## Single layers: ionisation energy and minimum direct gap

The table lists the ionisation energy and minimum direct gap of 11 single layers. All values were calculated with PBEsol in VASP 6.6.1.

| crystal | ionisation energy (eV) | minimum direct gap (eV) |
|---|---|---|
| TiPtSe2S2 | 5.28 | 0.156 |
| SbP | 4.00 | 0.263 |
| Hf3TiS8 | 6.14 | 0.560 |
| K2O | 1.73 | 0.839 |
| SnPbSeS | 4.24 | 0.851 |
| Hf4PtSnS12 | 6.31 | 1.368 |
| CuCl | 5.40 | 1.416 |
| ZnBi2S4 | 6.02 | 1.433 |
| Mo2TeS3 | 5.40 | 1.532 |
| SnBr2 | 6.37 | 2.596 |
| CaHCl | 6.36 | 3.756 |

Among these crystals, the ionisation energy of SnBr2 is highest, at 6.37 eV. The ionisation energy of K2O is lowest, at 1.73 eV. The table shows a trend. Where the minimum direct gap is larger, the ionisation energy is mostly higher.

Compare K2O and TiPtSe2S2. K2O has the larger minimum direct gap, 0.839 eV against 0.156 eV. But its ionisation energy is lower, 1.73 eV against 5.28 eV. K2O and SnPbSeS are close in minimum direct gap, with 0.839 eV and 0.851 eV. Still, their values of ionisation energy are far apart, 1.73 eV and 4.24 eV.